### Table of defect formation energy and maximum gap near the Fermi level for point defects in crystals that contain nitrogen

Below are the defect formation energy and maximum gap near the Fermi level of 11 point defects in crystals that contain nitrogen. The values come from PBE calculations done in VASP, not from measurement.

```
crystal	crystal structure	defect	defect formation energy (eV)	max. gap near the Fermi level (eV)
TaNbAl2N4O2	P1	N vacancy (site 4 of 4), cell of 29 atoms	4.084	1.5
Si3Ge3N8	Imm2	Ge-on-Si antisite (6-fold site), cell of 28 atoms	2.580	2.1
NaFeN	Cmc2_1	Na vacancy, −1% biaxial strain in the (10-10) plane, cell of 23 atoms	0.680	0.2
InAlN2	R3m	N vacancy (next to 1 Al), cell of 27 atoms	1.564	1.8
ScInN2	Amm2	Sc-on-In antisite (site 2 of 3), cell of 24 atoms	-4.614	0.9
Cs2CdFeC6N6	Fm-3m	Cs vacancy, cell of 31 atoms	3.875	3.7
Sc4In3N7	R-3m	N vacancy (site 1 of 4), cell of 41 atoms	3.271	0.3
AlIn2N3	P3m1	In-on-Al antisite (site 1 of 2), cell of 36 atoms	2.147	0.3
Al2GaInN4	Pm	Al-on-In antisite, cell of 32 atoms	-3.518	1.7
YSc2N3	P2/m	N vacancy (site 3 of 4), cell of 23 atoms	3.258	0.4
Al3InN4	Pm	Al-on-In antisite, cell of 32 atoms	-3.413	2.3
```

The N vacancy in TaNbAl2N4O2 has the highest defect formation energy in the table, 4.084 eV, and the Sc-on-In antisite in ScInN2 the lowest, -4.614 eV. No clear tendency links the maximum gap near the Fermi level to the defect formation energy in this table. The 6 crystals that contain indium have a mean defect formation energy of -0.760 eV, the others one of 2.895 eV.